# The Debye temperature, electronic permittivity and elastic constant C44 of crystals of space group P-6m2 that contain oxygen

The table below collects the Debye temperature, electronic permittivity and elastic constant C44 of 8 crystals of space group P-6m2 that contain oxygen, all of which were calculated with PBEsol in the unnamed code.

```
crystal	elastic Debye temperature (K)	electronic relative permittivity	C44 (GPa)
LaScO3	377.16	4.01	23
LaLuO3	313.77	3.74	32
YGaIn2O6	395.71	4.74	56
LuGaIn2O6	393.77	4.77	64
ScGaIn2O6	485.44	4.67	76
LuSc2AlO6	511.30	4.41	82
AlGaIn2O6	542.21	4.29	102
Sc2AlGaO6	700.14	4.30	119
```

In this table, the elastic constant C44 and the electronic permittivity do not appear to be related in any clear way.